Crystals that contain calcium and their calculated maximum atomic spin moment and band gap on the k-point mesh

Table 1 gives calculated values of maximum atomic spin moment and band gap on the k-point mesh for 18 crystals that contain calcium. The calculations used PBE+U and were run in VASP. Zero stands for any gap under 0.1 eV.

```
crystal        structure  max. spin moment of an atom (μB)  gap on the k-point mesh (eV)
SrCa2Co2O5          Immm                               2.5                          1.88
Ca3VMnO6            R-3c                               4.5                          1.31
CaMnF5              C2/c                               3.8                          2.16
Cs2CaV4O12        P4/mmm                               0.0                          2.65
Ca2CrGaO5           Ima2                               2.9                          2.29
Ca3FeO4F          I4/mcm                               4.1                          3.28
Ca3Nb2MnO9         P-3m1                               4.6                          1.53
Sr2CaMn4O8          Cmmm                               4.2                          0.00
Ca2Mg2Fe9O17          P1                               4.3                          0.89
Ca2Tl2FeO6          Cmce                               4.2                          0.00
SrCaMnF6            Aea2                               4.7                          4.82
Ca2CoAsO6           C2/m                               3.0                          1.05
Ca3Gd4Pt4Sn13       P4/m                               6.9                          0.00
Ca4V3RuO12        I4/mmm                               1.2                          0.00
Cs4CaFe3F12         R-3m                               3.8                          3.57
CaVF5               C2/c                               1.9                          2.55
Ca2MgCr2O7        Cmc2_1                               2.1                          1.05
Sr2CaCr2O7          Cmcm                               2.0                          1.04
```

The maximum atomic spin moment and the band gap on the k-point mesh do not appear to be related in any clear way in these data. Crystals that contain fluorine number 5 in this table. Their mean band gap on the k-point mesh is 3.28 eV, compared with 1.05 eV for the others.